The following table holds the density, band gap and mean nearest-neighbour distance of 11 crystals that contain sulfur. The values come from calculations in GPAW with PBE.

| crystal | density (g/cm³) | band gap (eV) | mean nearest-neighbour distance (Å) |
|---|---|---|---|
| Sc2B2S5O (C2) | 2.7 | 1.2 | 1.809 |
| V2S5 (Cmmm) | 2.8 | 0.0 | 2.275 |
| Hf2SeSCl4 (P4/mmm) | 4.0 | 0.9 | 2.498 |
| ZrHfTi2S8 (Cmm2) | 4.0 | 0.2 | 2.399 |
| AlGaAg2S4 (Aem2) | 4.1 | 0.4 | 2.325 |
| Zn2Cd2SeS3 (Pm) | 4.6 | 0.9 | 2.441 |
| ZnCd2Te2S (P3m1) | 5.3 | 0.0 | 2.654 |
| MgAu4S6 (R-3m) | 5.7 | 0.0 | 2.455 |
| ZnPbSeS (P6_3mc) | 6.0 | 0.7 | 2.547 |
| Cd2HgTe2S (P3m1) | 6.0 | 0.0 | 2.715 |
| Ag3SI (Pm-3m) | 6.4 | 0.6 | 2.703 |

Crystals with a higher density tend to have a larger mean nearest-neighbour distance. The tendency does not hold for Zn2Cd2SeS3 compared with Hf2SeSCl4. Although the density of Zn2Cd2SeS3 is higher, at 4.6 g/cm³ against 4.0 g/cm³, its mean nearest-neighbour distance of 2.441 Å is smaller than the 2.498 Å of Hf2SeSCl4. Ag3SI shows the highest density in the table, 6.4 g/cm³. The lowest density, 2.7 g/cm³, belongs to Sc2B2S5O.